# Mean nearest-neighbour distance, lattice parameter b and formation energy for a set of crystals of space group Fmm2 that contain chlorine

The table lists mean nearest-neighbour distance, lattice parameter b and formation energy for 6 crystals of space group Fmm2 that contain chlorine. All values were calculated with SevenNet-0 in SevenNet.

```
crystal,mean nearest-neighbour distance (Å),b (Å),formation energy (eV/atom)
Rb2HfI3Cl3,2.91,11.7389,-1.724
Cd3Br3ClF2,2.43,11.1455,-1.286
Cs2HgPdI3Cl3,2.77,11.8857,-1.081
K2ReI3Cl3,2.80,11.1880,-1.071
Cs2HgPdI5Cl,2.91,12.0527,-0.979
K2Au2I3Cl3,2.64,11.0345,-0.933
```

As a rule, the entries with a larger mean nearest-neighbour distance are also those with a larger lattice parameter b. Rb2HfI3Cl3 and Cs2HgPdI3Cl3 go against this: Rb2HfI3Cl3 has the larger mean nearest-neighbour distance of the two (2.91 Å against 2.77 Å), yet its lattice parameter b is smaller, 11.7389 Å against 11.8857 Å.